# Crystals that contain fluorine: band gap on the k-point mesh and net spin moment per atom

For 7 crystals that contain fluorine, band gap on the k-point mesh and net spin moment per atom were calculated with VASP at the r2SCAN level, and the results are collected below. These results rest on structures relaxed earlier with PBE+U. Gaps under 0.1 eV are given as zero. Mean atomic masses were taken from the formulas, not from the calculations.

```
crystal             gap on the k-point mesh (eV)  mean atomic mass (u)  net moment per atom (μB)
CrCuF5 (Pnma)                               1.23                  30.1                     0.572
Rb2Co3SnF12 (R-3m)                          1.46                  38.6                     0.500
BaTi2FeF11 (I4/m)                           0.00                  33.2                     0.340
Mg2VF8 (I-42m)                              0.67                  22.9                     0.090
CrIn2F5 (Cmcm)                              2.11                  47.1                     0.000
CaFe2F8 (I422)                              1.85                  27.6                     0.000
RbInCoF6 (Imma)                             1.63                  41.5                     0.000
```

Crystals with a larger net spin moment per atom mostly have a smaller band gap on the k-point mesh, though not in every case. For CrCuF5 and BaTi2FeF11, things go the other way: CrCuF5 leads in net spin moment per atom with 0.572 μB against 0.340 μB, but its band gap on the k-point mesh is larger, at 1.23 eV compared with 0.00 eV.